# Calculated phonon-limited resistivity at 300 K, electron–phonon coupling constant and Young's modulus of crystals that contain carbon

We calculated the phonon-limited resistivity at 300 K, electron–phonon coupling constant and Young's modulus of 6 crystals that contain carbon. The method was PBEsol, and the program was the unnamed code.

\begin{tabular}{lrrrr}
\hline
crystal & structure & resistivity from phonons at 300 K (μΩ cm) & electron–phonon coupling λ & Young's modulus (GPa) \\
\hline
Nb2Mo2CN3 & P3m1 & 16.44 & 0.3 & 577.2 \\
Ti2CN & P4/mmm & 14.04 & 0.5 & 507.0 \\
TiTaSiC3 & Imm2 & 23.73 & 0.7 & 435.8 \\
Ti4CN2 & I4/mmm & 33.27 & 0.6 & 344.2 \\
VWSiC & Pmm2 & 84.49 & 0.8 & 265.8 \\
ZrV2C & Cmcm & 34.03 & 0.3 & 288.9 \\
\hline
\end{tabular}

As a rule, the phonon-limited resistivity at 300 K is lower where the Young's modulus is higher. The rule does not always hold. Ti2CN and Nb2Mo2CN3 are a counterexample. With 577.2 GPa against 507.0 GPa, Nb2Mo2CN3 has the higher Young's modulus. But its phonon-limited resistivity at 300 K is higher: 16.44 μΩ cm, against 14.04 μΩ cm for Ti2CN. Nb2Mo2CN3 has the highest Young's modulus in the table, 577.2 GPa. VWSiC has the lowest, 265.8 GPa.